# Crystals of space group P4/nmm that contain arsenic: volume per atom, Poisson's ratio and bulk modulus

Below are the volume per atom, Poisson's ratio and bulk modulus of 8 crystals of space group P4/nmm that contain arsenic, all calculated in MACE at the MACE-MPA-0 level.

| crystal | volume per atom (Å³) | Poisson's ratio | bulk modulus (GPa) |
|---|---|---|---|
| In2SbAs | 26.056 | 0.353 | 52 |
| In2AsP | 22.251 | 0.313 | 71 |
| CeAsO | 17.682 | 0.220 | 88 |
| CdCoAs | 16.960 | 0.448 | 94 |
| ThCo2As2 | 16.396 | 0.322 | 151 |
| MoSiAs | 15.457 | 0.308 | 187 |
| FeAgAs | 15.432 | 0.380 | 110 |
| TiVAs | 15.408 | 0.325 | 127 |

In2SbAs has the largest volume per atom in the table, 26.056 Å³, and TiVAs the smallest, 15.408 Å³. In most pairs of crystals, the one with the larger volume per atom has the lower bulk modulus. Compare ThCo2As2 and FeAgAs: the volume per atom is 16.396 Å³ against 15.432 Å³, so larger for ThCo2As2, but the bulk modulus of ThCo2As2, 151 GPa, is higher than the 110 GPa of FeAgAs. With volume per atom 15.457 Å³ for MoSiAs and 15.408 Å³ for TiVAs, the two are close, yet their bulk moduli differ clearly: 187 GPa against 127 GPa.